**Table of point defects in crystals that contain zinc with defect formation energy and maximum gap near the Fermi level**

The table below lists the defect formation energy and maximum gap near the Fermi level of 10 point defects in crystals that contain zinc, all calculated with PBE in Quantum ESPRESSO 7.5.

```
crystal,crystal structure,defect,defect formation energy (eV),max. gap near the Fermi level (eV)
Mg5Zn2O7,C2/m,"O vacancy (next to 4 Mg and 2 Zn), cell of 41 atoms",5.2,2.491
MgZnH4O4,–,"O vacancy (2-fold site), sheet, cell of 19 atoms",3.5,2.484
MgZnO2,R-3m,"Mg-on-Zn antisite, cell of 32 atoms",-2.9,2.271
ZnS,wurtzite,"S vacancy, −1% biaxial strain in the (0001) plane, cell of 35 atoms",1.8,2.075
MgZnSiO4,Imma,"Si-on-Zn antisite, cell of 28 atoms",1.0,1.710
Zn3CdSeS3,Cm,"Zn-on-Cd antisite, +1.6% biaxial strain in the (001) plane, cell of 32 atoms",-0.2,1.405
Zn2SeS,P3m1,"S vacancy (site 3 of 3), cell of 35 atoms",3.5,1.387
ZnAl2O4,spinel,"H interstitial, cell of 29 atoms",2.9,1.161
Zn3Cd3TeSe3S2,P31m,"Te-on-Se antisite, cell of 36 atoms",0.4,0.889
MgZn4O5,R3m,"Zn interstitial, cell of 31 atoms",3.5,0.556
```

In this set, the O vacancy in Mg5Zn2O7 has the largest maximum gap near the Fermi level, 2.491 eV, and the Zn interstitial in MgZn4O5 the smallest, 0.556 eV. There is no clear trend linking defect formation energy and maximum gap near the Fermi level among the entries here. The 3 crystals that contain selenium have a mean maximum gap near the Fermi level of 1.227 eV, and the rest have a mean of 1.821 eV. Note on conventions: neutral defects only, and energies relative to the pure elements as the source or sink of atoms.